The volumes per atom reported here for 7 crystals that contain molybdenum are calculated values. I obtained them with HSEsol, as implemented in the unnamed plane-wave code, and list them in the table. I obtained the mean atomic mass from the chemical formula alone, not from the calculations.

```
crystal              mean atomic mass (u)  volume per atom (Å³)
TiV2MoN4 (P3m1)                      37.7                   8.8
CrMoP2 (P-6m2)                       52.5                  12.7
MoB (I4_1/amd)                       53.4                  10.0
VMoN (Imma)                          53.6                  10.7
MoP (NiAs type)                      63.5                  13.9
Ti6TaCu4Mo (I4/mmm)                  68.2                  14.8
GaMo2C (P6_3/mmc)                    68.4                  12.8
```

I find the largest volume per atom for Ti6TaCu4Mo (14.8 Å³) and the smallest volume per atom for TiV2MoN4 (8.8 Å³). Crystals with a larger volume per atom tend to have a higher mean atomic mass as well, although the trend is not strict. An exception is CrMoP2: its volume per atom of 12.7 Å³ is larger than that of MoB (10.0 Å³), but its mean atomic mass is lower, 52.5 u compared with 53.4 u.